## Maximum gap near the Fermi level and maximum atomic spin moment in point defects in crystals that contain caesium

The table below lists the maximum gap near the Fermi level and maximum atomic spin moment of 6 point defects in crystals that contain caesium, all of which I calculated with PBE+D3(BJ) in CP2K. The structures used here had been relaxed beforehand with PBEsol, not with the method of the calculations themselves.

```
crystal     crystal structure                             defect  max. gap near the Fermi level (eV)  max. spin moment of an atom (μB)
CsCl                CsCl type  Cs interstitial, cell of 33 atoms                                4.00                               0.5
Cs2SnBr6                Fm-3m                           16.7% Se                                1.98                               0.8
Cs2NaAlCl6              Fm-3m   H interstitial, cell of 31 atoms                                1.74                               0.3
CsICl2                   R-3m         Se-doped, cell of 32 atoms                                1.46                               0.8
CsAgO                  I4/mmm                             25% Pb                                1.12                               0.7
Cs2SiAs2                 Ibam                             25% Sn                                0.38                               0.7
```

A mean maximum atomic spin moment of 0.5 μB for the 3 crystals that contain chlorine stands against a mean of 0.7 μB for all others. In this table the maximum atomic spin moment and the maximum gap near the Fermi level show no clear relation.